Below are 9 point defects in crystals that contain tellurium. For each, the substitution energy and distance to the site's neighbours were calculated. The calculations used MACE-MPA-0 in MACE.

\begin{tabular}{lrrrr}
\hline
crystal & crystal structure & defect & substitution energy (eV) & mean distance to neighbours (Å) \\
\hline
Sc6TeO12 & R-3 & Ga-doped, cell of 38 atoms & 4.713 & 2.110 \\
HfTe2 & – & P-doped, sheet, cell of 36 atoms & 0.333 & 2.522 \\
CoTe2 & Pnnm & Cu-doped, cell of 24 atoms & 0.638 & 2.691 \\
Ag3BiTe4 & C2/m & P-doped, cell of 24 atoms & 1.039 & 2.764 \\
MgTe & Cmc2\_1 & Bi-doped, +1.5\% biaxial strain in the (10-10) plane, cell of 32 atoms & 1.905 & 2.817 \\
GeSnTeS & R3m & In-doped, cell of 28 atoms & 0.036 & 2.852 \\
AlCuTe2 & R-3m & Zn-doped, cell of 28 atoms & -0.397 & 2.863 \\
Sc2GeTe4 & – & Pb-doped, sheet, cell of 28 atoms & 2.103 & 3.219 \\
K2Te & antifluorite & Sb-doped, cell of 24 atoms & 2.163 & 3.554 \\
\hline
\end{tabular}

Sb-doped K2Te has the largest distance to the site's neighbours in the table, at 3.554 Å. Ga-doped Sc6TeO12 has the smallest, at 2.110 Å. Sorting by the distance to the site's neighbours does not sort the substitution energy in any clear way. Compare Bi-doped MgTe and Zn-doped AlCuTe2. Their distance to the site's neighbours is close, at 2.817 Å and 2.863 Å. Their substitution energy is far apart, at 1.905 eV and -0.397 eV. The defects considered are neutral. Energies use the pure elements as the source and sink of atoms.